**Table of formation energy and mean nearest-neighbour distance for crystals that contain niobium**

Listed here are 16 crystals that contain niobium with their formation energy and mean nearest-neighbour distance. The values were calculated with PBEsol, using VASP. Unlike the other columns, the mean atomic mass comes from the formula rather than from the calculations.

```
crystal      structure  mean atomic mass (u)  formation energy (eV/atom)  mean nearest-neighbour distance (Å)
Ta3Nb3GaPt         R-3                 135.8                       −0.30                                 2.61
NbNiPt            Imm2                 115.6                       −0.52                                 2.67
NbPdSe           P2_13                  92.8                       −0.16                                 2.58
Hf7NbN8           C2/m                  90.9                       −1.89                                 2.22
NbW2C3           P-6m2                  82.8                       −0.07                                 2.09
Ti2TaNbCu4      P4/mmm                  78.0                        0.08                                 2.64
HfNbSiC         P4/mmm                  77.9                       −0.14                                 2.42
NbWSi3Ge            Pm                  72.3                       −0.42                                 2.63
TaNbW2Si8          P-1                  72.2                       −0.50                                 2.63
ZrHfNb4C2N4       C2/m                  60.1                       −1.26                                 2.20
NbO2              C2/m                  41.6                       −2.64                                 1.93
ZrNbO4          Pmn2_1                  41.4                       −3.02                                 2.03
ZrNbGe2O8        I-4m2                  38.1                       −2.33                                 1.82
Nb2Al3C4      P6_3/mmc                  35.0                       −0.31                                 2.05
Mg2NbO3          P-3m1                  31.6                       −2.47                                 2.09
TiNbAlO6        P4_2nm                  29.3                       −2.98                                 1.92
```

No crystal in the table exceeds the mean nearest-neighbour distance of NbNiPt, which is 2.67 Å, and none falls below that of ZrNbGe2O8, which is 1.82 Å. As a rule, though not without exceptions, the crystals whose mean nearest-neighbour distance is larger also have the higher mean atomic mass. Compared with Hf7NbN8, TaNbW2Si8 has the larger mean nearest-neighbour distance (2.63 Å against 2.22 Å) and yet the lower mean atomic mass (72.2 u against 90.9 u). With a mean nearest-neighbour distance of 2.61 Å, Ta3Nb3GaPt nearly matches NbPdSe (2.58 Å). Its mean atomic mass of 135.8 u, however, is clearly different from the 92.8 u of NbPdSe.